Crystals of space group P2/m that contain oxygen: minimum direct gaps

Below are minimum direct gaps of 7 crystals of space group P2/m that contain oxygen. None of the values is measured. They were computed in Quantum ESPRESSO with PBEsol. The mean atomic mass column needs no calculation. The formula alone fixes it.

| crystal | minimum direct gap (eV) | mean atomic mass (u) |
|---|---|---|
| GaIn3Cu4O8 | 0.430 | 50 |
| AgAu7O4 | 0.724 | 129 |
| HfSn3O8 | 1.551 | 55 |
| HfSi3O8 | 1.800 | 33 |
| HfSiGe2O8 | 1.864 | 40 |
| HfTi3O8 | 2.047 | 38 |
| Mg6ZnCdO8 | 2.719 | 28 |

For minimum direct gap, Mg6ZnCdO8 leads with 2.719 eV. GaIn3Cu4O8 comes last with 0.430 eV. Sorting by minimum direct gap roughly reverses the order by mean atomic mass. The crystals with a larger minimum direct gap mostly show a lower mean atomic mass. AgAu7O4 and GaIn3Cu4O8 form an exception. AgAu7O4 has a larger minimum direct gap (0.724 eV against 0.430 eV). Its mean atomic mass is higher all the same (129 u against 50 u).